I ran r2SCAN+rVV10 calculations in VASP 6.6.1 on 11 crystals that contain tellurium to get their formation energy and volume per atom. The table gives the results. Unlike the other columns, the mean atomic mass needs no calculation, since the formula fixes it.

```
crystal            mean atomic mass (u)  formation energy (eV/atom)  volume per atom (Å³)
WMoTeSe3 (P3m1)                  107.38                      -0.544                  21.9
Hf2TeS3 (P3m1)                    96.79                      -1.421                  24.0
SnTe (rock salt)                 123.16                      -0.289                  31.7
Ge2Sb4Te5Se3 (Cm)                107.66                      -0.136                  29.1
Ga2TeS2 (I4_1md)                  66.23                      -0.724                  25.3
MoTeS (R3m)                       85.20                      -0.619                  21.3
Mo3SnTe8 (P-6m2)                 118.95                      -0.180                  27.0
W2Te3S (Cm)                      130.42                      -0.277                  24.5
WTeS (P6_3mc)                    114.50                      -0.461                  21.4
WMo3Te8 (Pmm2)                   124.37                      -0.248                  25.8
GaGeTe3 (P-31m)                  105.03                      -0.153                  30.0
```

On the whole, the formation energy is higher where the volume per atom is larger. An exception I find is SnTe, whose volume per atom (31.7 Å³) is larger than that of Mo3SnTe8 (27.0 Å³) while its formation energy (-0.289 eV/atom) is lower than that of Mo3SnTe8 (-0.180 eV/atom). For the 5 entries that contain sulfur, the mean formation energy comes to -0.700 eV/atom, compared with -0.258 eV/atom for all others.